Overview of band gap and effective hole mass in crystals of space group I4/mmm

The table lists the band gap and effective hole mass of 9 crystals of space group I4/mmm, calculated with PBE in FLEUR. All structures had previously been relaxed with PBEsol. Unlike the other columns, the mean atomic mass follows from the formula alone.

```
crystal    mean atomic mass (u)  band gap (eV)  hole mass (mₑ)
Sr2ZrO4                   47.21            3.2           1.481
Cs3I2Br                  122.07            4.0           1.182
K2Na2H3Cl                 20.33            2.7           1.162
Al2GaN3                   27.62            2.6           0.740
Mg3Cd2O5                  37.77            0.9           0.696
Sc2AlInN4                 35.97            0.8           0.488
YSc2GaN4                  38.07            0.5           0.415
YSc2AlN4                  32.73            0.4           0.387
Sc2GaN3                   33.61            0.4           0.328
```

The band gap mostly increases along with the effective hole mass, with some exceptions. Compare Sr2ZrO4 and Cs3I2Br: the effective hole mass is 1.481 mₑ for Sr2ZrO4 and 1.182 mₑ for Cs3I2Br, so Sr2ZrO4 has the larger effective hole mass. Its band gap is nevertheless smaller, at 3.2 eV against 4.0 eV. Splitting the table, the 5 crystals that contain nitrogen give a mean effective hole mass of 0.472 mₑ and the others a mean of 1.130 mₑ.